Using VASP 6.6.1, I obtained the formation energy and density of 17 crystals that contain phosphorus at the PBEsol level. These calculated values are listed in the table.

| crystal | formation energy (eV/atom) | density (g/cm³) |
|---|---|---|
| LaMnPS (P4/nmm) | -1.1312 | 5.9 |
| LuCo4P2 (P4_2/mnm) | -0.8529 | 9.5 |
| Ba3SbP (Pmm2) | -0.7897 | 4.1 |
| Al2PN (P-4m2) | -0.7606 | 2.8 |
| Al3CuP2S2 (P-4m2) | -0.6910 | 2.9 |
| Ca3Hg3AsP2 (P-6) | -0.6295 | 7.1 |
| Al5GaP4N2 (Cm) | -0.6018 | 3.0 |
| AlGa3P4 (P-4m2) | -0.4458 | 3.7 |
| Al4GaInAs2P4 (C2) | -0.4369 | 3.6 |
| AlGa7In4As6P6 (P1) | -0.2665 | 4.8 |
| NbWPC (Pmma) | -0.2230 | 10.3 |
| Sb2PS2 (C2/m) | -0.1811 | 5.1 |
| InB4P5 (Cm) | -0.1713 | 3.8 |
| Ta2NbP3 (P3m1) | -0.1230 | 8.1 |
| CaP2C (R-3m) | 0.0308 | 1.8 |
| Al2B2Sb3P (Fmm2) | 0.2000 | 4.6 |
| AgAsPI (Pmm2) | 0.2324 | 6.2 |

Of the crystals in the table, AgAsPI has the highest formation energy, 0.2324 eV/atom, and LaMnPS has the lowest, -1.1312 eV/atom. Across this set, the formation energy does not follow the density in any clear way. I note that such calculations cannot tell whether each of these crystals can actually be made, and some exist only as hypothetical structures.